Computed values for crystals of space group R-3m that contain silver: Poisson's ratio and transverse speed of sound

Below, the Poisson's ratio and transverse speed of sound of 15 crystals of space group R-3m that contain silver are shown. These values were obtained from MACE-MPA-0 calculations in MACE. The mean atomic mass is not a result of the calculations. It follows from the formula.

```
crystal     Poisson's ratio  mean atomic mass (u)  transverse speed of sound (km/s)
Cu3AgO2               0.465                    55                               0.9
Al2NiAg               0.340                    55                               2.4
Ti2Co3Ag              0.349                    63                               2.6
MgAg                  0.327                    66                               2.0
Li4AlAgAu2            0.364                    70                               1.4
Co4AgPd3              0.311                    83                               2.7
SrAg4P2               0.362                    83                               1.7
Co4Ag3Pd              0.327                    83                               2.4
NiAg                  0.326                    83                               2.3
CuAg                  0.349                    86                               1.9
AgBiO2                0.399                    87                               1.5
Ag2ICl                0.423                    95                               1.0
AgMo                  0.420                   102                               1.6
Y4CdAgHg2             0.309                   122                               1.8
AgSnBi                0.378                   145                               1.0
```

The Poisson's ratio ranges from 0.309 for Y4CdAgHg2 to 0.465 for Cu3AgO2. A tendency is seen between Poisson's ratio and transverse speed of sound. Where the Poisson's ratio is higher, the transverse speed of sound is mostly lower. Ti2Co3Ag is an exception. Its Poisson's ratio is higher than that of Y4CdAgHg2 (0.349 against 0.309). Yet its transverse speed of sound, 2.6 km/s, is higher than that of Y4CdAgHg2, 1.8 km/s. The crystals that contain cobalt number 3. A mean Poisson's ratio of 0.329 is found for them, against 0.372 for the rest.